Crystals of four elements: effective electron mass, effective hole mass and volume per atom

For 7 crystals of four elements, effective electron mass, effective hole mass and volume per atom were calculated with PBE+D3(BJ) using VASP 6.6.1. The results are given below. The mean atomic mass is not a calculated result. It follows from the chemical formula.

```
crystal              electron mass (mₑ)  hole mass (mₑ)  volume per atom (Å³)  mean atomic mass (u)
Bi5SbTe5Se4 (P3m1)                 0.15             0.1                30.729                   141
Ga3InTeSe3 (P3m1)                  0.08             0.1                26.983                    86
Y2Bi2Te3Se3 (Cm)                   0.22             0.4                30.407                   122
BiSbSe2S (R3m)                     0.26             0.4                26.286                   104
Na2Tl2Br2O (I4/mmm)                0.61             0.6                28.845                    90
As2SeSI2 (Pmn2_1)                  0.23             0.6                27.170                    86
BiSbSe2I2 (Pmn2_1)                 0.26             0.7                31.329                   124
```

Where the volume per atom is larger, the mean atomic mass is usually higher too. As2SeSI2 and BiSbSe2S do not follow this tendency. As2SeSI2 has the larger volume per atom (27.170 Å³ against 26.286 Å³), but its mean atomic mass is lower (86 u against 104 u). The largest volume per atom in the table belongs to BiSbSe2I2 (31.329 Å³), the smallest to BiSbSe2S (26.286 Å³).